Calculated electron mean free path at 300 K, electron–phonon coupling constant and c-axis Drude plasma energy for crystals that contain nitrogen

The table lists the electron mean free path at 300 K, electron–phonon coupling constant and c-axis Drude plasma energy of 7 crystals that contain nitrogen, all calculated with r2SCAN in the unnamed code.

| crystal | structure | electron mean free path at 300 K (nm) | electron–phonon coupling λ | c-axis Drude plasma energy (eV) |
|---|---|---|---|---|
| TiVN | P4/nmm | 8.0 | 0.339 | 3.91 |
| TiN | NiAs type | 6.9 | 0.350 | 6.18 |
| Sc2HfN3 | P-3m1 | 11.7 | 0.357 | 4.52 |
| Ti3CN2 | P-3m1 | 4.7 | 0.609 | 6.54 |
| Zr3CN2 | P-3m1 | 6.0 | 0.654 | 6.98 |
| Hf3CN2 | P-3m1 | 6.5 | 0.654 | 7.26 |
| TiN | P6_3/mmc | 5.1 | 0.725 | 6.28 |

The c-axis Drude plasma energy spans from 3.91 eV for TiVN to 7.26 eV for Hf3CN2. The electron–phonon coupling constant and the c-axis Drude plasma energy tend to move together. Where the electron–phonon coupling constant is larger, the c-axis Drude plasma energy is mostly higher too. TiN (P6_3/mmc) and Zr3CN2 go against this tendency. TiN (P6_3/mmc) has the larger electron–phonon coupling constant (0.725 against 0.654), yet its c-axis Drude plasma energy, 6.28 eV, is lower than that of Zr3CN2, 6.98 eV.